For 8 crystals that contain indium we calculated the volumes per atom with SevenNet-0, using SevenNet 0.13.0, and the results are collected in the table below. Unlike the other columns, the mean atomic mass comes straight from the chemical formula and was not calculated.

```
crystal            mean atomic mass (u)  volume per atom (Å³)
Li3In (Fm-3m)                      33.9                18.391
VInO4 (Cmmm)                       38.3                11.790
Sc2Ga2InN5 (Imm2)                  41.4                11.161
Sr2NbInO6 (Fm-3m)                  47.9                14.208
Ga2InN3 (Cm)                       49.4                13.092
Ga3InP4 (P3m1)                     56.0                22.166
AlInAs2 (P3m1)                     72.9                26.510
Ga2In2SbAs3 (Pm)                   89.5                28.078
```

Of all the crystals listed, Ga2In2SbAs3 has the largest volume per atom (28.078 Å³) and Sc2Ga2InN5 the smallest (11.161 Å³). The mean atomic mass tends to follow the volume per atom, being higher for most crystals whose volume per atom is larger. Li3In and Sc2Ga2InN5 run against this tendency. Although the volume per atom of Li3In is larger, 18.391 Å³ as against 11.161 Å³, its mean atomic mass (33.9 u) is lower than that of Sc2Ga2InN5 (41.4 u).